## Volumes per atom for crystals of space group Cm

We calculated the volumes per atom of 13 crystals of space group Cm with PBE+D3(BJ), using CP2K 2026.2. The values are collected below. The mean atomic mass is not a calculated result. It follows from the formula.

| crystal | mean atomic mass (u) | volume per atom (Å³) |
|---|---|---|
| AlGa3In2Sb2As4 | 84.1 | 26.81 |
| GaB5PN5 | 18.7 | 12.00 |
| GaIn3Te2Se2 | 103.4 | 31.45 |
| Al3Ga2InN6 | 34.9 | 11.67 |
| AlGaInAs3 | 72.7 | 24.73 |
| Al5InN6 | 27.8 | 11.24 |
| Al4B4P7N | 23.9 | 14.44 |
| InB4P5 | 31.3 | 13.59 |
| In2AsP | 83.9 | 27.22 |
| AlGa2InSb4 | 96.0 | 30.71 |
| Cd3Te2Se | 111.9 | 33.05 |
| In4SbAs2P | 95.2 | 29.55 |
| Li3PSeS3 | 28.4 | 19.35 |

Crystals with a higher mean atomic mass mostly have a larger volume per atom as well. An exception appears with Al3Ga2InN6, whose mean atomic mass of 34.9 u exceeds that of Al4B4P7N (23.9 u). Its volume per atom, 11.67 Å³, is nevertheless smaller than that of Al4B4P7N, 14.44 Å³. The 4 crystals that contain nitrogen have a mean volume per atom of 12.34 Å³, the others one of 26.27 Å³. The volume per atom is largest for Cd3Te2Se and smallest for Al5InN6, with values of 33.05 Å³ and 11.24 Å³.

Some of these crystals exist only on paper, and calculations of this kind cannot tell whether they can be made.